Density of states near the Fermi level, volume per atom and formation energy of crystals that contain bismuth from calculation

Below are 6 crystals that contain bismuth. Their density of states near the Fermi level, volume per atom and formation energy come from PBEsol calculations carried out in VASP 6.6.1.

| crystal | structure | DOS within 0.2 eV of the Fermi level (states/eV per atom) | volume per atom (Å³) | formation energy (eV/atom) |
|---|---|---|---|---|
| AlRuBi2O6 | Fm-3m | 0.4 | 11.355 | −1.47 |
| LaV2BiO6 | R32 | 0.6 | 11.649 | −2.42 |
| ScSn2BiO6 | Amm2 | 0.4 | 14.782 | −1.66 |
| ZrZn4Bi2P2 | P4/mmm | 0.3 | 21.970 | −0.08 |
| YPtBi | P4_2/mmc | 0.5 | 25.398 | −0.72 |
| Ga4InBi3P2 | R3m | 0.1 | 27.881 | −0.02 |

A higher formation energy tends to go with a lower density of states near the Fermi level in this table. For YPtBi and ScSn2BiO6, the formation energy is −0.72 eV/atom and −1.66 eV/atom, and the density of states near the Fermi level is 0.5 states/eV per atom and 0.4 states/eV per atom. Here the crystal with the higher formation energy has the higher density of states near the Fermi level, against the tendency.

Averaged over the 3 crystals that contain oxygen, the density of states near the Fermi level is 0.5 states/eV per atom. For the remaining crystals the mean is 0.3 states/eV per atom. The density of states near the Fermi level ranges from 0.1 states/eV per atom for Ga4InBi3P2 to 0.6 states/eV per atom for LaV2BiO6.

These results say nothing about whether each crystal can be made. Several exist only as calculated structures.